Calculated distance to the site's neighbours and change in volume per atom of point defects in crystals that contain fluorine

The distance to the site's neighbours and change in volume per atom shown below were computed for 13 point defects in crystals that contain fluorine using r2SCAN in GPAW.

```
crystal   crystal structure                      defect  mean distance to neighbours (Å)  change in volume (%)
K2SiF6                Fm-3m  Rb-doped, cell of 36 atoms                           2.9301                   1.7
YF3               ReO3 type  Mn-doped, cell of 32 atoms                           2.0051                  −3.7
Ag2F              CdI2 type                      25% Na                           2.1439                   2.9
AlF3                   R-3c  Ga-doped, cell of 32 atoms                           1.8902                   1.2
KHF2                 I4/mcm  Rb-doped, cell of 32 atoms                           2.8313                   2.3
Cs2NaYF6              Fm-3m                     16.7% S                           2.7245                  13.9
Rb2SnF6               P-3m1   K-doped, cell of 27 atoms                           2.9898                  −1.5
SrCa3F8               Pm-3m                     12.5% O                           2.6240                   1.4
CsAgF3               I4/mcm                     16.7% O                           1.9883                  −0.2
BaBrF                P4/nmm  Cl-doped, cell of 24 atoms                           3.3912                  −0.9
RbCdF3     cubic perovskite  Ba-doped, cell of 40 atoms                           2.9324                   1.5
KZnF3      cubic perovskite                      25% Ga                           2.0612                   3.3
H4NF                 P6_3mc                     12.5% O                           1.1688                   1.1
```

The largest change in volume per atom in the table belongs to Cs2NaYF6 with 16.7% S (13.9 %), and the smallest to Mn-doped YF3 (−3.7 %). For these crystals, the distance to the site's neighbours and the change in volume per atom appear to vary independently of one another.